## Computed defect formation energy and density of states near the Fermi level of point defects in crystals that contain sulfur

Calculated defect formation energy and density of states near the Fermi level of 8 point defects in crystals that contain sulfur are collected in the table. All values were obtained with r2SCAN in the unnamed plane-wave code.

```
crystal,crystal structure,defect,defect formation energy (eV),DOS within 0.4 eV of the Fermi level (states/eV per atom)
Sc3S2,R-3m,"Ar interstitial, cell of 36 atoms",3.9,0.612
Cu6SeS5,P3m1,"Cu vacancy (site 1 of 6), cell of 35 atoms",0.5,0.371
Cu3AsS4,P-43m,"Cl interstitial, cell of 33 atoms",1.3,0.310
Ge2TeSe2S,–,"S-on-Ge antisite (next to 2 S and 4 Se), sheet, cell of 36 atoms",1.9,0.271
Ti2SeS,Imm2,"H interstitial, cell of 33 atoms",-0.1,0.300
Ni3S4,Fd-3m,"Ni-on-S antisite, cell of 28 atoms",1.3,0.512
ZnCuS2,P3m1,"Zn-on-Cu antisite, +2% biaxial strain in the (0001) plane, cell of 36 atoms",-1.4,0.462
ReMoTe2S2,Imm2,"S-on-Mo antisite, cell of 24 atoms",3.4,0.382
```

The Ar interstitial in Sc3S2 has the highest density of states near the Fermi level in the table, and the S-on-Ge antisite in Ge2TeSe2S has the lowest density of states near the Fermi level. Ordering the crystals by density of states near the Fermi level does not produce a recognizable trend in the defect formation energy. Averaged over the 3 crystals that contain selenium, the density of states near the Fermi level is 0.314 states/eV per atom, against 0.456 states/eV per atom for the other crystals.

All defects are treated as neutral, with energies given for atoms exchanged with the pure elements.